**Volume per atom, effective electron mass and effective hole mass for a set of crystals that contain strontium**

Here we look at 7 crystals that contain strontium. Their volume per atom, effective electron mass and effective hole mass were calculated in VASP 6.6.1 with PBE, and the table below shows the results.

```
crystal              volume per atom (Å³)  electron mass (mₑ)  hole mass (mₑ)
Sr3Ti2O7 (I4/mmm)                    13.2                 0.6             1.4
SrCaZr2O6 (I-42m)                    13.8                 0.9             1.1
Sr2CaMgF8 (I4/mmm)                   14.4                 0.6             2.3
Sr4ZrHfO8 (P2/m)                     15.2                 0.6             1.4
Sr6GaN5 (P6_3/mcm)                   21.3                 0.3             2.4
SrMgTeO (Cmcm)                       23.5                 0.2             0.5
Cs2SrPbCl6 (P4/mmm)                  37.6                 0.4             0.3
```

If you plot the volume per atom against the effective electron mass, most points follow a falling trend, so a larger effective electron mass usually means a smaller volume per atom. Contrary to this tendency, SrCaZr2O6 has a larger effective electron mass than Sr3Ti2O7 (0.9 mₑ against 0.6 mₑ), while its volume per atom is larger (13.8 Å³ against 13.2 Å³). Of all the crystals here, Cs2SrPbCl6 has the largest volume per atom (37.6 Å³), while Sr3Ti2O7 has the smallest (13.2 Å³). The 4 crystals that contain oxygen have a mean volume per atom of 16.4 Å³, while the others average 24.4 Å³.